We run VASP with PBEsol on 15 crystals of space group Fd-3m and report their calculated net spin moment per atom and density in the table.

| crystal | net moment per atom (μB) | density (g/cm³) |
|---|---|---|
| Co | 1.7 | 8.947 |
| Gd2Ti2O7 | 1.3 | 6.670 |
| CoNi | 1.1 | 9.437 |
| CoCu | 0.8 | 9.358 |
| FeRu | 0.8 | 10.740 |
| Y2Mn2O7 | 0.5 | 5.548 |
| Pr2V2O7 | 0.5 | 6.370 |
| Fe3C4 | 0.4 | 5.622 |
| Y2Mo2O7 | 0.4 | 6.009 |
| Cu3O4 | 0.3 | 6.115 |
| Mg2Re2O7 | 0.3 | 7.058 |
| Fe3S4 | 0.3 | 4.951 |
| RbRe2O6 | 0.2 | 6.845 |
| CsRe2O6 | 0.2 | 7.378 |
| Hg2Re2O7 | 0.1 | 10.556 |

In this table, the density and the net spin moment per atom show no clear relation. The 3 crystals that contain cobalt have a mean density of 9.247 g/cm³, the others one of 6.989 g/cm³.